Calculated electron mean free path at 300 K, mean nearest-neighbour distance and density of crystals of space group Fm-3m

The following values of electron mean free path at 300 K, mean nearest-neighbour distance and density were calculated for 15 crystals of space group Fm-3m with r2SCAN, using the unnamed plane-wave code.

```
crystal    electron mean free path at 300 K (nm)  mean nearest-neighbour distance (Å)  density (g/cm³)
K2NbRuO6                                       7                               2.1134              5.0
Ba2TiTaO6                                     13                               2.1885              7.5
Mg2Sc6O                                        3                               2.4478              3.0
Cu7Si                                         20                               2.5343              8.5
GaCu7                                         24                               2.5555              9.1
Y6Al2N                                         3                               2.5827              4.5
V3W                                            3                               2.6221             10.1
AlRh7                                          7                               2.6829             11.4
TiIr7                                          8                               2.7198             20.3
NbMo3                                         14                               2.7573              9.8
InPd7                                          7                               2.7933             11.6
Nb3Mo                                          5                               2.8203              9.0
Nb3W                                           5                               2.8244             11.1
Ta3W                                           5                               2.8260             17.4
LiAg7                                         32                               2.8868              9.3
```

Within this set, the electron mean free path at 300 K does not follow the density in any clear way.